Listed below are 9 films that contain arsenic with their minimum direct gap and ionisation energy, as obtained from SCAN calculations in GPAW 26.7.0. Prior to these calculations, all structures were relaxed with r2SCAN.

```
crystal,crystal structure,film,minimum direct gap (eV),ionisation energy (eV)
AlGaInAs3(010),Imm2,10.3 Å,1.3,5.172
Al2SbAs(110),–,"9 Å, As at the surface",1.3,5.212
Al2GaAs3(010),Imm2,18.3 Å,1.9,5.383
AlGaBAs3(11-20),P3m1,9.6 Å,1.1,5.216
Ga3As2P(010),Imm2,17.8 Å,1.5,5.202
Al2GaAsP2(11-20),P3m1,5.9 Å,0.8,5.712
GaAs(10-10),wurtzite,13.7 Å,1.1,5.064
Al3AsPN(11-20),P3m1,7.3 Å,1.7,5.509
AlAs(110),zinc blende,8.0 Å,2.0,5.643
```

In this table, the ionisation energy does not follow the minimum direct gap in any clear way. Averaged over the 6 crystals that contain gallium, the minimum direct gap is 1.3 eV. For the other crystals the average is 1.7 eV.